Calculated substitution energy, change in volume per atom and distance to the site's neighbours for 16 point defects in crystals that contain iridium follow. Method: PET-OMat-S, program: UPET.

```
crystal     crystal structure                      defect  substitution energy (eV)  change in volume (%)  mean distance to neighbours (Å)
HfIr3              Cu3Au type  Ti-doped, cell of 32 atoms                     0.432                 -0.81                             2.76
LaGa2PtIr                Cmme  Cu-doped, cell of 30 atoms                     1.485                 -0.79                             2.49
Sc4Ir7Si6               Im-3m  Ti-doped, cell of 34 atoms                     0.747                 -0.71                             2.84
ThGaIr                  P-62m  Cu-doped, cell of 27 atoms                     1.669                 -0.34                             2.95
IrO2                 P4_2/mnm  Rh-doped, cell of 24 atoms                    -0.329                 -0.34                             2.01
LaIrSi3                  I4mm  Pt-doped, cell of 25 atoms                    -0.053                  0.21                             2.44
Ir                        hcp  Pt-doped, cell of 36 atoms                     0.289                  0.24                             2.77
Mn3AlIr4                Im-3m  Ge-doped, cell of 32 atoms                    -0.215                  0.44                             2.61
PtIr                     Pmmn  Au-doped, cell of 32 atoms                     0.691                  0.44                             2.81
NbIr                   P4/mmm  Hf-doped, cell of 32 atoms                    -0.661                  0.54                             2.88
Ti3IrSi4                   Pm  Ge-doped, cell of 32 atoms                     0.481                  0.59                             2.61
Co3IrSi4                   R3  Au-doped, cell of 32 atoms                     2.659                  1.13                             2.66
Al4Co2NiIr             P4/mmm  Pd-doped, cell of 32 atoms                    -0.253                  1.35                             2.72
IrSbS                  Pmn2_1  Cl-doped, cell of 24 atoms                     0.848                  1.41                             2.64
TaCo4Ir                 F-43m  Rh-doped, cell of 24 atoms                     0.340                  1.49                             2.43
Pt3IrSi4                   Pm  In-doped, cell of 32 atoms                     1.214                  2.02                             2.73
```

Distance to the site's neighbours and change in volume per atom show no clear relation in this table. Pt-doped LaIrSi3 (2.44 Å) and Rh-doped TaCo4Ir (2.43 Å) are close in distance to the site's neighbours, yet their change in volume per atom is 0.21 % and 1.49 %. Change in volume per atom is largest for In-doped Pt3IrSi4, at 2.02 %, and smallest for Ti-doped HfIr3, at -0.81 %. Neutral defects only. Each energy assumes atoms are exchanged with the pure elements.